### Computed maximum gap near the Fermi level and maximum atomic spin moment for a set of point defects in crystals that contain copper

Each of the 14 point defects in crystals that contain copper in this table has its maximum gap near the Fermi level and maximum atomic spin moment from an HSE06 calculation run in VASP 6.6.1. Before these calculations, the crystal structures were relaxed with PBEsol.

| crystal | crystal structure | defect | max. gap near the Fermi level (eV) | max. spin moment of an atom (μB) |
|---|---|---|---|---|
| ScInCu2O4 | P-3m1 | Zn-doped, −1% biaxial strain in the (0001) plane, cell of 32 atoms | 2.21 | 0.182 |
| CsCuO | Cmcm | Co-doped, cell of 36 atoms | 2.08 | 1.916 |
| AlCuO2 | P6_3/mmc | Cu-on-Al antisite, cell of 32 atoms | 2.06 | 0.945 |
| Cs3CuO | P6_3/mmc | Cl-doped, cell of 30 atoms | 1.98 | 0.009 |
| AlGaCu2O4 | P-3m1 | Hg-doped, cell of 32 atoms | 1.91 | 0.109 |
| CuCrO2 | C2/m | Cr-on-Cu antisite, cell of 32 atoms | 1.74 | 4.059 |
| Cs2CuAuO2 | C2/m | Zn-doped, cell of 36 atoms | 1.68 | 0.066 |
| La3CuGeSe7 | P6_3 | Sb-doped, cell of 24 atoms | 1.34 | 0.309 |
| InCuO2 | P6_3/mmc | Pd-doped, cell of 32 atoms | 1.34 | 0.671 |
| GaInCu2O4 | P-3m1 | Hg-doped, cell of 32 atoms | 1.18 | 0.121 |
| Cu2O | Pn-3m | Mn-doped, cell of 24 atoms | 1.03 | 4.051 |
| InCuSe2 | I-42d | Gd-doped, cell of 32 atoms | 0.92 | 6.895 |
| Ga2CuAgO4 | P-6m2 | Ga vacancy, cell of 31 atoms | 0.75 | 0.307 |
| AlInCu2O4 | P-6m2 | 12.5% N | 0.40 | 0.422 |

Of all the crystals listed, Zn-doped ScInCu2O4 has the largest maximum gap near the Fermi level (2.21 eV) and AlInCu2O4 with 12.5% N the smallest maximum gap near the Fermi level (0.40 eV). In this table, maximum gap near the Fermi level and maximum atomic spin moment show no clear relation. Splitting the table helps: the 3 entries that contain caesium average 1.91 eV in maximum gap near the Fermi level, the remaining ones 1.35 eV.